Results for crystals that contain indium: formation energy, density and maximum zone-centre phonon frequency without LO shift

Listed below are the formation energy, density and maximum zone-centre phonon frequency without LO shift of 17 crystals that contain indium, each computed at the PET-MAD-S 1.6 level with UPET 0.3.1.

```
crystal,structure,formation energy (eV/atom),density (g/cm³),"max. phonon at Γ, no LO shift (cm⁻¹)"
KLi2InF6,Fm-3m,-2.5792,2.59,561.40
AlInP2,R3m,-0.5264,3.67,413.42
Al2GaIn2P5,Cm,-0.5356,3.77,431.14
CaAlInTe2S2,C2,-1.1386,3.82,454.37
GaInP2,R3m,-0.4097,4.46,352.91
MgTi4InC2,P-6m2,-0.7080,4.87,623.32
Sc3InN,Pm-3m,-1.2893,4.96,452.41
Sc2Al3InN6,Amm2,-1.3162,5.06,744.47
Ga4In3As7,R3m,-0.3876,5.39,266.89
GaIn4Sb2As3,R3m,-0.2767,5.55,227.76
GaInSe3,P6_3/mmc,-0.5001,5.62,263.99
InAgSe2,I-42d,-0.5275,5.64,202.53
Y2GaInN4,P4/mmm,-0.9144,6.59,696.66
Y2Zn8InAg,Pmmm,-0.3382,7.16,218.98
BaIn2AgIr,I4mm,-0.3426,8.82,161.64
InCu4Sn,F-43m,0.0527,9.03,270.47
InCuPd2,P3m1,0.0276,10.03,236.31
```

In most cases, a higher formation energy was accompanied by a higher density. Compared with Sc2Al3InN6, AlInP2 had a higher formation energy (-0.5264 eV/atom against -1.3162 eV/atom) but a lower density (3.67 g/cm³ against 5.06 g/cm³), contrary to the trend.